Net spin moment per atom and band gap across crystals that contain magnesium

Using VASP and r2SCAN, the net spin moment per atom and band gap were calculated for 6 crystals that contain magnesium, as listed in the table below. Before these calculations, all structures had been relaxed with PBEsol.

| crystal | net moment per atom (μB) | band gap (eV) |
|---|---|---|
| LiMgFe4O8 (F-43m) | 1.36 | 0.000 |
| Mg2Cr2P2BrCl (Cmm2) | 1.00 | 0.000 |
| Mg2Fe3Co3C2 (P4mm) | 0.92 | 0.000 |
| MgCoO2 (R-3m) | 0.75 | 0.735 |
| Mg2MnSe3 (Immm) | 0.00 | 1.730 |
| CaMgCr4O8 (F-43m) | 0.86 | 2.093 |

The band gap mostly falls as the net spin moment per atom rises. CaMgCr4O8 and MgCoO2 go against this: CaMgCr4O8 has a net spin moment per atom of 0.86 μB and MgCoO2 one of 0.75 μB, but the band gap is 2.093 eV for CaMgCr4O8 and 0.735 eV for MgCoO2, so that of CaMgCr4O8 is larger.